Mean nearest-neighbour distance, effective electron mass and minimum optical phonon frequency of crystals that contain selenium

The table below lists the mean nearest-neighbour distance, effective electron mass and minimum optical phonon frequency of 6 crystals that contain selenium, calculated with GFN1-xTB in tblite.

| crystal | mean nearest-neighbour distance (Å) | electron mass (mₑ) | min. optical phonon at Γ (cm⁻¹) |
|---|---|---|---|
| W2Mo2SeS7 (Cm) | 2.4297 | 0.848 | 23 |
| W3MoSe2S6 (Imm2) | 2.4338 | 0.786 | 24 |
| WSe2 (P6_3/mmc) | 2.5197 | 0.563 | 24 |
| WMoSe2S2 (P-6m2) | 2.4868 | 0.588 | 20 |
| WSeS (P6_3mc) | 2.4541 | 0.624 | 23 |
| W2Mo2SeS7 (P3m1) | 2.4417 | 0.879 | 15 |

Of the crystals in the table, W2Mo2SeS7 (P3m1) has the largest effective electron mass (0.879 mₑ) and WSe2 the smallest effective electron mass (0.563 mₑ). If the crystals are compared in pairs, the one with the larger mean nearest-neighbour distance usually has the smaller effective electron mass. The trend does not hold everywhere. Compare W2Mo2SeS7 (P3m1) and W2Mo2SeS7 (Cm), with a mean nearest-neighbour distance of 2.4417 Å and 2.4297 Å respectively. Although W2Mo2SeS7 (P3m1) has the larger mean nearest-neighbour distance, its effective electron mass of 0.879 mₑ is larger than the 0.848 mₑ found for W2Mo2SeS7 (Cm). Some of the crystals considered here are hypothetical, and calculations of this sort do not reveal which of them could be made.